# Point defects in crystals that contain oxygen: calculated maximum atomic spin moment and gap between filled and empty levels

The maximum atomic spin moment and gap between filled and empty levels in this table belong to 8 point defects in crystals that contain oxygen and result from calculations with PBEsol+U in SIESTA. You start from structures that were already relaxed with PBE.

```
crystal     crystal structure                                                               defect  max. spin moment of an atom (μB)  gap between filled and empty levels (eV)
TiO2                 I4_1/amd                                            N-doped, cell of 30 atoms                              0.72                                      0.71
SrTiO3       cubic perovskite                                  Ti-on-Sr antisite, cell of 40 atoms                              1.84                                      0.64
Ba2MnO3                  C2/c                                         Mn vacancy, cell of 23 atoms                              4.38                                      0.60
SrTi3Pb2O9               P4mm                                                              16.7% V                              0.95                                      0.33
LiCuPO4                   P-1                                            N-doped, cell of 28 atoms                              0.96                                      0.29
HfTiO4                   Pmma                                         Hf vacancy, cell of 23 atoms                              0.47                                      0.08
NbFeO4                  I-4m2                                           Zn-doped, cell of 48 atoms                              4.07                                      0.00
Sr2TiO4                  Fmmm  Ti vacancy, −2% biaxial strain in the (110) plane, cell of 34 atoms                              0.65                                      0.00
```

Knowing the gap between filled and empty levels of a crystal here tells you little about its maximum atomic spin moment.